# Table of band gap and electron affinity for films with (111) faces

We calculate the band gap and electron affinity of 11 films with (111) faces with PBE, using GPAW 26.7.0, and collect the results below.

```
crystal        crystal structure                               film  band gap (eV)  electron affinity (eV)
SrF2(111)                      –             10 Å, F at the surface            6.3                   1.395
BaF2(111)               fluorite                              7.2 Å            6.0                   1.191
Li2S(111)           antifluorite                              6.6 Å            3.5                   1.204
C(111)                   diamond                    4.1 Å, H-capped            3.0                   1.071
Rb2Se(111)          antifluorite                             13.8 Å            1.7                   1.311
Rb2SnBr6(111)              Fm-3m                             19.1 Å            1.5                   4.925
Si3H(111)                      –   10 Å, H-capped, H at the surface            1.1                   3.693
Si(111)                  diamond                    9.4 Å, H-capped            1.1                   3.692
Si3Br(111)                     –  10 Å, H-capped, Br at the surface            0.9                   4.460
Si4Br(111)                     –  13 Å, H-capped, Br at the surface            0.8                   4.484
Ge(111)                  diamond                    6.6 Å, H-capped            0.6                   4.099
```

A larger electron affinity usually goes with a smaller band gap in this set. One exception is SrF2(111) compared with C(111). Its electron affinity is larger (1.395 eV against 1.071 eV), while its band gap is larger (6.3 eV against 3.0 eV). The tendency also fails for Rb2SnBr6(111) relative to Ge(111). The electron affinity of Rb2SnBr6(111) is larger, at 4.925 eV against 4.099 eV, but its band gap is larger, at 1.5 eV against 0.6 eV.